**Calculated density of states near the Fermi level and change in volume per atom of point defects in crystals that contain titanium**

Below are the density of states near the Fermi level and change in volume per atom of 13 point defects in crystals that contain titanium. All values were calculated at the r2SCAN level with the unnamed plane-wave code.

```
crystal     crystal structure                      defect  DOS within 0.4 eV of the Fermi level (states/eV per atom)  change in volume (%)
ZrTiSi2                P2_1/m                      25% Al                                                      0.436                  3.32
TiIrO4                   Cmmm  In-doped, cell of 24 atoms                                                      0.353                  2.26
Sr2TiNbO6              P4/mmm  Hf-doped, cell of 40 atoms                                                      0.224                  2.00
TiNb3N4                  Imm2                       25% C                                                      0.492                  1.77
Ti6TaVC4                   Cm  Hf-doped, cell of 24 atoms                                                      0.596                  1.72
TiSiGe                   Fdd2                    8.33% Zr                                                      0.338                  1.48
TiAl3                  I4/mmm                    4.17% Hg                                                      0.392                  1.08
TiCo2             cubic Laves  Nb-doped, cell of 24 atoms                                                      1.334                  0.57
Ti2TaCo3                   Cm                    16.7% Nb                                                      0.888                  0.05
Zr3HfTiN5                 R3m  Mo-doped, cell of 40 atoms                                                      0.332                 −0.64
Zr2HfTi2N5               C2/m                    16.7% Ta                                                      0.371                 −0.97
TiAl2                I4_1/amd   V-doped, cell of 24 atoms                                                      0.458                 −1.10
Zr2HfTiSi4                 Pm   W-doped, cell of 32 atoms                                                      0.339                 −1.77
```

W-doped Zr2HfTiSi4 shows the smallest change in volume per atom (−1.77 %), and ZrTiSi2 with 25% Al the largest (3.32 %). The change in volume per atom and the density of states near the Fermi level vary largely independently of each other in these data. For the 3 crystals that contain hafnium, the change in volume per atom averages −1.13 %. The remaining crystals average 1.31 %.